# Calculated lattice parameters a for a set of crystals with the rock-salt structure

Below are 19 crystals with the rock-salt structure with their lattice parameters a. The values were calculated with revPBE+D3(BJ), using the unnamed plane-wave code. The mean atomic mass is not an output of the calculations but is fixed by the formula.

| crystal | mean atomic mass (u) | a (Å) |
|---|---|---|
| HgS | 116.3 | 5.461 |
| HfC | 95.3 | 4.612 |
| LaTe | 133.3 | 6.375 |
| ScS | 38.5 | 5.115 |
| ZrN | 52.6 | 4.544 |
| ZrC | 51.6 | 4.658 |
| TaN | 97.5 | 4.371 |
| MnO | 35.5 | 4.454 |
| ScAs | 59.9 | 5.377 |
| LaSe | 108.9 | 6.009 |
| LaP | 84.9 | 5.964 |
| ZrS | 61.6 | 5.135 |
| LaS | 85.5 | 5.795 |
| SnSb | 120.2 | 6.059 |
| TiC | 29.9 | 4.270 |
| NbC | 52.5 | 4.430 |
| MnSe | 67.0 | 5.255 |
| SnS | 75.4 | 5.743 |
| LiCl | 21.2 | 5.006 |

LaTe has the largest lattice parameter a in the table (6.375 Å). The smallest lattice parameter a belongs to TiC (4.270 Å). There is a tendency for the mean atomic mass to be higher in crystals whose lattice parameter a is larger. An exception is ScS: its lattice parameter a is larger than that of TaN (5.115 Å against 4.371 Å), yet its mean atomic mass is lower (38.5 u against 97.5 u).